Each of the 13 films that contain nickel in the table has its density of states near the Fermi level and net spin moment per atom listed, as calculated with PBE in SIESTA. All structures used here come from a prior relaxation with PBEsol.

| crystal | crystal structure | film | DOS within 0.2 eV of the Fermi level (states/eV per atom) | net moment per atom (μB) |
|---|---|---|---|---|
| MnNi(110) | CsCl type | 6.1 Å | 0.737 | 2.16 |
| CoNiSi2(110) | Pmm2 | 4.3 Å | 0.744 | 0.00 |
| V2Ni3Pt3Si3Ge(110) | – | 7 Å, V at the surface | 0.821 | 0.24 |
| FeNi(101) | P4/mmm | 10.1 Å | 0.833 | 1.67 |
| CoNiB(010) | Ima2 | 4.9 Å | 1.050 | 0.26 |
| Fe5Ni2(100) | C2/m | 4.1 Å | 1.097 | 2.15 |
| Fe5Ni(010) | Cmmm | 3.9 Å | 1.099 | 2.37 |
| FeNi2Pd2Pt(100) | C2 | 4.3 Å | 1.117 | 0.92 |
| TiNi2W(110) | P4/mmm | 3.7 Å | 1.120 | 0.00 |
| Fe2CoNi2(110) | I4/mmm | 7.0 Å | 1.130 | 1.67 |
| CoNiCu(110) | I4mm | 5.2 Å | 1.171 | 0.83 |
| Co2Ni2Pt(11-20) | R3m | 5.1 Å | 1.333 | 1.07 |
| NiPt(11-20) | R-3m | 9.4 Å | 1.529 | 0.57 |

For MnNi(110) and Fe5Ni2(100) the net spin moment per atom is almost the same, 2.16 μB and 2.15 μB, but the densities of states near the Fermi level differ clearly, at 0.737 states/eV per atom and 1.097 states/eV per atom. We see no clear relation between the net spin moment per atom and the density of states near the Fermi level here.